This page gives calculated formation energy, density, lattice parameter a and lattice parameter b for 7 crystals of space group P1 that contain tungsten. The calculations were done in VASP 6.6.1 at the r2SCAN level.

| crystal | formation energy (eV/atom) | density (g/cm³) | a (Å) | b (Å) |
|---|---|---|---|---|
| TaNb2W3 | -0.072 | 15.1 | 5.5948 | 5.596 |
| Nb2PtIrW2Mo2 | -0.195 | 14.6 | 5.0351 | 5.042 |
| HfTiW2O8 | -2.672 | 9.5 | 4.9609 | 4.982 |
| Zn5CdW2N8 | -0.377 | 7.5 | 5.3920 | 5.732 |
| AlIn5WO12 | -2.123 | 7.2 | 6.0040 | 6.279 |
| Zr3WO8 | -3.226 | 7.1 | 5.0872 | 5.168 |
| V2WMoO8 | -2.371 | 6.8 | 4.7337 | 5.465 |

In terms of lattice parameter a, V2WMoO8 sits at the low end with 4.7337 Å and AlIn5WO12 at the high end with 6.0040 Å. There is a rough trend that the lattice parameter a is larger where the lattice parameter b is larger. V2WMoO8 and Nb2PtIrW2Mo2 do not follow this. The lattice parameter b of V2WMoO8 is larger (5.465 Å versus 5.042 Å), but its lattice parameter a of 4.7337 Å is smaller than the 5.0351 Å of Nb2PtIrW2Mo2.